**Maximum atomic spin moments of crystals with the spinel structure that contain oxygen**

For 17 crystals with the spinel structure that contain oxygen, we calculate the maximum atomic spin moments with PBE, running the calculations in CP2K, and collect the results in the table below. A prior relaxation with PBEsol fixes the crystal structures used here. We take the mean atomic mass straight from each formula rather than from the calculations.

```
crystal	mean atomic mass (u)	max. spin moment of an atom (μB)
MnRh2O4	46	4.59
Mn2FeO4	33	4.01
GaFe2O4	35	3.98
AlFe2O4	29	3.98
Ga2FeO4	37	3.74
GeFe2O4	35	3.70
MgCr2O4	27	3.09
Cr2CoO4	32	2.98
Al2CoO4	25	2.67
CoRh2O4	47	2.53
GeNi2O4	36	1.60
Al2CuO4	26	0.64
AlRu2O4	42	0.48
CuRh2O4	48	0.30
CrRh2O4	46	0.00
CoNi2O4	34	0.00
Cr2FeO4	32	0.00
```

Among the crystals, 6 contain iron. Their mean maximum atomic spin moment is 3.23 μB, against 1.72 μB for all the others. The mean atomic masses scatter without a clear trend when we order the crystals by maximum atomic spin moment.